We calculated the density and mean nearest-neighbour distance of 8 crystals that contain silicon with PET-OMAD-S, using UPET 0.3.1. The values are collected below. The column for mean atomic mass is taken from the formula of each crystal rather than calculated.

```
crystal	structure	mean atomic mass (u)	density (g/cm³)	mean nearest-neighbour distance (Å)
TaSi5Ge6	C2	63.1	4.76	2.413
WMoSi4	Cmmm	65.4	8.15	2.591
ScVSi2	Pmn2_1	38.0	4.21	2.475
CuSiSb2	P4/mmm	83.8	7.15	2.912
HfWSi2	P4/mmm	104.6	11.14	2.656
ZrTi2VSi4	Pmm2	43.8	4.86	2.560
ZrHfSi2	Pmc2_1	81.5	7.96	2.578
SiSn	CsCl type	73.4	5.95	2.985
```

- The mean atomic mass and the mean nearest-neighbour distance tend to rise together: where the mean atomic mass is higher, the mean nearest-neighbour distance is usually larger.
- HfWSi2 and SiSn break the pattern. HfWSi2 has the higher mean atomic mass, 104.6 u to 73.4 u, but its mean nearest-neighbour distance is smaller, 2.656 Å to 2.985 Å.
- The mean nearest-neighbour distance is largest for SiSn and smallest for TaSi5Ge6, with values of 2.985 Å and 2.413 Å.